**Surface energy and mean nearest-neighbour distance for a set of films that contain gallium**

For each of 13 films that contain gallium the table gives surface energy and mean nearest-neighbour distance from MACE-MPA-0 calculations run in MACE 0.3.16.

| crystal | crystal structure | film | surface energy (J/m²) | mean nearest-neighbour distance (Å) |
|---|---|---|---|---|
| Ga3Fe(001) | P4_2/mnm | 13.0 Å | 1.273 | 2.3920 |
| GaInBiI(10-10) | P6_3mc | 13.2 Å | 0.058 | 2.9362 |
| Ga2O3(10-11) | R-3c | 4.1 Å | 1.177 | 1.8149 |
| Ga3SbAs2(100) | I-4m2 | 6.2 Å | 0.497 | 2.4958 |
| LaGaO3(11-20) | R-3c | 11.1 Å | 0.959 | 2.0451 |
| Ga2InN3(010) | Imm2 | 10.0 Å | 1.456 | 1.9549 |
| Sc2AlGa3N6(10-10) | P31m | 9.9 Å | 1.337 | 1.9262 |
| AlGaInBiSb4(100) | I-4 | 12.8 Å | 0.346 | 2.7185 |
| MgGaNi2(110) | Heusler | 6.2 Å | 1.204 | 2.5023 |
| Al2GaSb3(010) | Cm | 13.0 Å | 0.495 | 2.6666 |
| Ga2InP3(010) | Imm2 | 11.8 Å | 0.640 | 2.3954 |
| Li3AlGa2O6(100) | C2/m | 8.4 Å | 1.733 | 1.8860 |
| GaMo4Se8(001) | F-43m | 15.2 Å | 0.379 | 2.4685 |

The mean nearest-neighbour distance ranges from 1.8149 Å for Ga2O3(10-11) to 2.9362 Å for GaInBiI(10-10). Crystals with a higher surface energy tend to have a smaller mean nearest-neighbour distance.

An exception: Ga2InN3(010) has a higher surface energy than Ga2O3(10-11) (1.456 J/m² against 1.177 J/m²), yet its mean nearest-neighbour distance is larger (1.9549 Å against 1.8149 Å). Likewise, MgGaNi2(110) has a higher surface energy than Ga2InP3(010) (1.204 J/m² vs. 0.640 J/m²), while its mean nearest-neighbour distance is larger (2.5023 Å vs. 2.3954 Å).